## Mean nearest-neighbour distance and formation energy for a set of crystals that contain lutetium: calculated values

Calculations with SevenNet-l3i5 in SevenNet were carried out for 8 crystals that contain lutetium. The table gives the resulting mean nearest-neighbour distance and formation energy. The mean atomic mass is obtained from the composition and does not depend on the calculations.

```
crystal	structure	mean nearest-neighbour distance (Å)	formation energy (eV/atom)	mean atomic mass (u)
LuY	WC type	3.48	0.007	131.94
Lu2BiN	P4/nmm	2.45	-1.301	143.23
LuS2	P4/nmm	2.75	-1.613	79.70
LaLuSO2	P3m1	2.23	-2.785	75.59
LuPO4	I4_1/amd	1.67	-3.061	44.99
LaLuTi2O6	I-42m	2.09	-3.146	50.56
La2LuYO6	Cm	2.27	-3.458	63.77
LaLuY2O6	P3m1	2.31	-3.473	58.77
```

No crystal in the table exceeds the mean nearest-neighbour distance of LuY, which is 3.48 Å, and none falls below that of LuPO4, which is 1.67 Å. A higher mean atomic mass mostly goes together with a larger mean nearest-neighbour distance in this table. The tendency does not hold for LaLuSO2 and LaLuY2O6: with 75.59 u the mean atomic mass of LaLuSO2 is higher than the 58.77 u of LaLuY2O6, while the mean nearest-neighbour distance of LaLuSO2, 2.23 Å, is smaller than that of LaLuY2O6, 2.31 Å.